Calculated minimum direct gaps of 11 crystals that contain oxygen (vdW-DF-cx, SIESTA 5.4.2). The crystal structures had been relaxed with r2SCAN before these calculations. The mean atomic mass is not calculated but follows from the formula.

```
crystal     structure  minimum direct gap (eV)  mean atomic mass (u)
Cu7AgO4          C2/m                     0.47                 51.39
ZnCdSn4O10       Amm2                     0.91                 50.79
WO3            P4/ncc                     1.05                 57.96
ScTaPb2O6      P4/mmm                     2.02                 73.63
Ba2ZrTiO6      P4/mmm                     2.04                 50.97
Sc2AlBiO6       P-6m2                     2.10                 42.19
SnSiO4           P312                     2.20                 35.13
ZnCdSi4O10       Amm2                     3.39                 28.13
KLaZr2O6        I-42m                     3.58                 45.64
Sc2PbB2O7         R32                     4.29                 35.89
SrGeH2O4        I-42d                     4.41                 28.28
```

The minimum direct gap is largest for SrGeH2O4 (4.41 eV) and smallest for Cu7AgO4 (0.47 eV). Where the mean atomic mass is higher, the minimum direct gap is mostly smaller. ScTaPb2O6 is an exception: its mean atomic mass is higher than that of Cu7AgO4 (73.63 u against 51.39 u), yet its minimum direct gap is larger (2.02 eV against 0.47 eV). Another exception: KLaZr2O6 exceeds SnSiO4 in mean atomic mass (45.64 u against 35.13 u), while its minimum direct gap of 3.58 eV is larger than the 2.20 eV of SnSiO4.